# Films with (110) faces compared by density of states near the Fermi level and surface energy

For 10 films with (110) faces, we calculated density of states near the Fermi level and surface energy with PBE, using VASP 6.6.1. The results are given in the following table.

\begin{tabular}{lrrrr}
\hline
crystal & crystal structure & film & DOS within 0.2 eV of the Fermi level (states/eV per atom) & surface energy (J/m²) \\
\hline
ZrNi(110) & Cmcm & 6.3 Å & 0.99 & 1.9 \\
MoSi2(110) & I4/mmm & 4.6 Å & 0.71 & 2.1 \\
MnCrTe2(110) & P4/mmm & 8.6 Å & 0.51 & 0.3 \\
CuPt3(110) & Pmmm & 9.0 Å & 1.30 & 1.4 \\
TaMo2(110) & Fmmm & 6.6 Å & 1.13 & 3.1 \\
Li2LuIn(110) & Heusler & 9.6 Å & 0.65 & 0.9 \\
ScGa(110) & CsCl type & 14.2 Å & 0.69 & 1.1 \\
CdTe(110) & rock salt & 12.9 Å & 0.31 & 0.3 \\
NiSi2(110) & fluorite & 17.3 Å & 0.30 & 1.1 \\
CdAg2(110) & Immm & 9.8 Å & 0.35 & 0.6 \\
\hline
\end{tabular}

The density of states near the Fermi level and the surface energy tend to rise together: a higher density of states near the Fermi level usually comes with a higher surface energy. Against this trend, MnCrTe2(110) has a higher density of states near the Fermi level than NiSi2(110) (0.51 states/eV per atom versus 0.30 states/eV per atom), and still the surface energy of MnCrTe2(110) is lower: 0.3 J/m² against 1.1 J/m². The same kind of deviation is seen between CuPt3(110) and MoSi2(110). The density of states near the Fermi level of CuPt3(110) is higher than that of MoSi2(110) (1.30 states/eV per atom and 0.71 states/eV per atom), and yet the surface energy of CuPt3(110) is lower, at 1.4 J/m² against 2.1 J/m².